The following table summarises shear modulus, elastic constant C11 and Poisson's ratio for 10 crystals of space group Pm-3m. The values were computed in UPET 0.3.1 at the PET-OMat-S level.

| crystal | shear modulus (GPa) | C11 (GPa) | Poisson's ratio |
|---|---|---|---|
| Nb15In | 18.99 | 219 | 0.4427 |
| La3CoBr3 | 23.69 | 94 | 0.2762 |
| Mg3ZnSe4 | 38.95 | 110 | 0.2264 |
| Mn3PdN | 40.49 | 211 | 0.3818 |
| La3InN | 40.56 | 122 | 0.2385 |
| YRh3B | 93.54 | 337 | 0.2787 |
| TlMo3N | 103.69 | 404 | 0.2979 |
| SrB6 | 114.81 | 420 | 0.1937 |
| GaFe3N | 115.43 | 320 | 0.1810 |
| LaB6 | 121.79 | 459 | 0.2136 |

A higher Poisson's ratio mostly goes with a lower shear modulus. One departure from this is found for TlMo3N compared with Mg3ZnSe4. The Poisson's ratio is higher for TlMo3N (0.2979 against 0.2264), but the shear modulus is higher (103.69 GPa against 38.95 GPa). Nearly equal values of the Poisson's ratio are found for La3CoBr3 and YRh3B (0.2762, 0.2787), but the shear modulus is clearly different (23.69 GPa against 93.54 GPa). Of the crystals listed, Nb15In has the highest Poisson's ratio, at 0.4427, and GaFe3N the lowest, at 0.1810.